## Computed mean nearest-neighbour distance, Young's modulus and density of crystals of three elements

We calculated the mean nearest-neighbour distance, Young's modulus and density of 7 crystals of three elements. The method was PBEsol+SOC, and the program was the unnamed code. The results are in the table. We did not calculate the mean atomic mass. We read it off the chemical formula.

| crystal | mean nearest-neighbour distance (Å) | Young's modulus (GPa) | mean atomic mass (u) | density (g/cm³) |
|---|---|---|---|---|
| GaAuTe2 (I-42d) | 2.6652 | 54.2 | 130.47 | 7.360 |
| LaClO (P4/nmm) | 2.6139 | 98.6 | 63.45 | 5.570 |
| LiMgBi (half-Heusler) | 2.8160 | 40.8 | 80.08 | 5.801 |
| CsMgBi (P4/nmm) | 3.2817 | 25.3 | 122.06 | 5.399 |
| MgCuBi (half-Heusler) | 2.7480 | 76.3 | 98.94 | 7.714 |
| KMgBi (P4/nmm) | 3.2078 | 31.5 | 90.79 | 4.546 |
| InAuTe2 (I-42d) | 2.7338 | 42.8 | 141.75 | 7.239 |

A larger mean nearest-neighbour distance generally went with a lower Young's modulus. This was a tendency, not a strict rule. The tendency failed for MgCuBi and GaAuTe2. MgCuBi had a larger mean nearest-neighbour distance (2.7480 Å against 2.6652 Å). But its Young's modulus of 76.3 GPa was higher than the 54.2 GPa of GaAuTe2. The Young's modulus ranged from 25.3 GPa for CsMgBi to 98.6 GPa for LaClO. A similar mean nearest-neighbour distance did not mean a similar Young's modulus. MgCuBi and InAuTe2 had mean nearest-neighbour distance values of 2.7480 Å and 2.7338 Å, but Young's modulus values of 76.3 GPa and 42.8 GPa.